Calculated longitudinal speed of sound and volume per atom across crystals that contain silicon

In what follows, 13 crystals that contain silicon are compared by their longitudinal speed of sound and volume per atom, all calculated with MACE-MPA-0 in MACE.

| crystal | structure | longitudinal speed of sound (km/s) | volume per atom (Å³) |
|---|---|---|---|
| In4Si3O12 | I-43d | 4.88 | 13.00 |
| NiPt3Si4 | I4mm | 5.01 | 13.82 |
| AlPd2Si2 | P-3m1 | 4.84 | 15.64 |
| AlAgSiS4 | I-4 | 4.57 | 22.44 |
| NiRuSi4 | C2/m | 6.48 | 14.10 |
| Ba3Al3Si2Ge | R32 | 4.50 | 27.72 |
| ThSiO4 | I4_1/amd | 6.05 | 13.78 |
| Co2Pt5RuSi8 | Cm | 5.34 | 14.27 |
| TiSi2SnO8 | Pmmm | 8.75 | 9.87 |
| PtIrSiGe | Pmn2_1 | 4.72 | 15.54 |
| YTaSiGe | Pc | 5.27 | 18.58 |
| Hf4Ti2SiGeO16 | Pmmm | 6.97 | 11.20 |
| WSiGe | P3_212 | 6.27 | 14.19 |

The longitudinal speed of sound ranges from 4.50 km/s for Ba3Al3Si2Ge to 8.75 km/s for TiSi2SnO8. In general, a higher longitudinal speed of sound goes with a smaller volume per atom, though not in every case. For WSiGe, the longitudinal speed of sound of 6.27 km/s exceeds the 4.88 km/s of In4Si3O12, yet its volume per atom is larger, 14.19 Å³ against 13.00 Å³, contrary to the trend. In the comparison of NiRuSi4 with ThSiO4, the tendency is also broken. Here NiRuSi4 shows the higher longitudinal speed of sound, 6.48 km/s as opposed to 6.05 km/s, but a volume per atom of 14.10 Å³ that is larger than the 13.78 Å³ of ThSiO4. On average, the longitudinal speed of sound is 6.66 km/s for the 4 crystals that contain oxygen, against 5.22 km/s for the rest.